Calculated mean nearest-neighbour distance and density of crystals that contain tantalum

For 6 crystals that contain tantalum, mean nearest-neighbour distance and density were computed. The method was RPBE, and the program was SIESTA. The table shows the results. The mean atomic mass follows directly from the formula. It was not calculated.

| crystal | structure | mean nearest-neighbour distance (Å) | density (g/cm³) | mean atomic mass (u) |
|---|---|---|---|---|
| TiTaO4 | Cmmm | 2.02 | 6.954 | 48.8 |
| TaNbO4 | P2_1/c | 2.04 | 7.682 | 56.3 |
| TaNbN2 | Imm2 | 2.25 | 11.278 | 75.5 |
| TiTaSi2 | Cmmm | 2.59 | 7.549 | 71.2 |
| TaV2 | cubic Laves | 2.69 | 10.105 | 94.3 |
| TiTaNbAl9 | Fmm2 | 2.72 | 4.853 | 47.0 |

The density is highest for TaNbN2 (11.278 g/cm³) and lowest for TiTaNbAl9 (4.853 g/cm³). A higher density mostly goes with a higher mean atomic mass.

TaNbO4 and TiTaSi2 break the trend. The density is higher for TaNbO4 (7.682 g/cm³) than for TiTaSi2 (7.549 g/cm³). The mean atomic mass is lower for TaNbO4 (56.3 u) than for TiTaSi2 (71.2 u). We compute density as mean atomic mass over volume per atom. Mass is in u and volume in Å³. The factor 1.6605 converts the result to g/cm³. The mean density is 6.452 g/cm³ for the 3 crystals that contain titanium. It is 9.688 g/cm³ for the rest.